For this exercise we took 7 crystals that contain scandium and calculated their band gap and mean nearest-neighbour distance with r2SCAN, using VASP 6.6.1. The results are in the table.

| crystal | structure | band gap (eV) | mean nearest-neighbour distance (Å) |
|---|---|---|---|
| MgScS2I | I-4m2 | 2.424 | 2.5626 |
| ScCo5 | P6/mmm | 0.000 | 2.4514 |
| Y6ScAlN8 | P2/m | 0.611 | 2.3550 |
| Y2ScInN4 | Cmme | 1.203 | 2.3429 |
| ScGaN2 | P4/mmm | 0.000 | 2.1928 |
| KScZr2O6 | P4/mmm | 2.028 | 2.1859 |
| LaSc2AlN4 | I-4m2 | 0.178 | 2.1651 |

We also compared the mean nearest-neighbour distance with the band gap, but in this table the two showed no clear relation. The mean band gap was 0.498 eV for the 4 crystals that contain nitrogen and 1.484 eV for all the others.